Computed maximum gap near the Fermi level and change in volume per atom for point defects in crystals that contain oxygen

We calculated the maximum gap near the Fermi level and change in volume per atom of 17 point defects in crystals that contain oxygen with PBEsol, running the calculations in Quantum ESPRESSO. The table gathers the results.

```
crystal     crystal structure                                                               defect  max. gap near the Fermi level (eV)  change in volume (%)
Si3GeO8                  Immm                                           Al-doped, cell of 36 atoms                                3.87                 1.179
Na3ClO                  Pm-3m                                                                25% P                                1.07                15.807
HfGeO4                   Cmmm  Sb-doped, −0.8% biaxial strain in the (010) plane, cell of 24 atoms                                1.59                 1.106
MgZn2CdO4                  Pm                                            B-doped, cell of 32 atoms                                0.87                -3.453
AlCuO2                   R-3m                                           Ge-doped, cell of 28 atoms                                1.32                 2.137
BaSrTi2O6                I4mm                                            F-doped, cell of 40 atoms                                1.89                -0.042
CaWO4                  I4_1/a                                            V-doped, cell of 24 atoms                                3.48                -1.012
BaZrO3       cubic perovskite                                                              16.7% P                                0.79                11.349
ZrTi2Pb3O9               Pmm2                                           Sb-doped, cell of 30 atoms                                2.25                -1.210
BaTiO3                    R3m   Sn-doped, −3% biaxial strain in the (0001) plane, cell of 35 atoms                                2.19                 0.655
TaAlO4                   Cmmm                                            W-doped, cell of 24 atoms                                1.07                -0.859
Ga3PO7                    R3m                                           Cl-doped, cell of 33 atoms                                2.71                 5.301
Li2O             antifluorite                                           Pb-doped, cell of 24 atoms                                2.02                17.977
K2O              antifluorite                                           Cl-doped, cell of 24 atoms                                1.39                 9.529
ZnO               zinc blende                                                             6.25% Cl                                0.63                 4.103
LaTa3O9                  C2/m                                            N-doped, cell of 26 atoms                                1.70                 0.795
TiO2                 P4_2/mnm                                                             12.5% Pd                                0.63                 0.586
```

It is worth checking whether maximum gap near the Fermi level and change in volume per atom are related. In this table they show no clear connection. For change in volume per atom, the table runs from -3.453 % for B-doped MgZn2CdO4 up to 17.977 % for Pb-doped Li2O.